Calculated values, PET-MAD-S 1.6 in UPET: surface energy and mean nearest-neighbour distance for 14 films with (11-20) faces, one row per crystal.

| crystal | crystal structure | film | surface energy (J/m²) | mean nearest-neighbour distance (Å) |
|---|---|---|---|---|
| AlIn2Sb3(11-20) | P3m1 | 6.7 Å | 0.5 | 2.7350 |
| GaInSb2(11-20) | P3m1 | 6.7 Å | 0.5 | 2.6841 |
| Hg3TeS2(11-20) | P3m1 | 4.4 Å | 0.1 | 2.5326 |
| Al2BiAs(11-20) | R3m | 8.5 Å | 0.5 | 2.5245 |
| GaAs(11-20) | wurtzite | 6.0 Å | 0.6 | 2.4307 |
| ZnPbS2(11-20) | R3m | 7.8 Å | 0.3 | 2.4015 |
| MgCdS2(11-20) | P3m1 | 4.1 Å | 0.5 | 2.3938 |
| Al2In3P5(11-20) | R3m | 4.1 Å | 0.6 | 2.3916 |
| Ba2Li2CS(11-20) | P-6m2 | 6.2 Å | 0.5 | 2.3616 |
| SrHfN2(11-20) | R-3m | 6.6 Å | 1.4 | 2.1769 |
| Si9C(11-20) | R3m | 7.4 Å | 1.3 | 2.1751 |
| Si4GeC(11-20) | P3m1 | 5.5 Å | 1.2 | 2.1010 |
| TaNbC2(11-20) | P-6m2 | 3.7 Å | 2.6 | 2.0633 |
| RhF3(11-20) | R-3c | 9.8 Å | 1.4 | 1.9482 |

I see a tendency for the mean nearest-neighbour distance to be smaller where the surface energy is higher. One exception is GaAs(11-20): its surface energy is higher than that of Ba2Li2CS(11-20) (0.6 J/m² against 0.5 J/m²), yet its mean nearest-neighbour distance is larger (2.4307 Å against 2.3616 Å). AlIn2Sb3(11-20) has the largest mean nearest-neighbour distance in the table (2.7350 Å), and RhF3(11-20) has the smallest mean nearest-neighbour distance (1.9482 Å).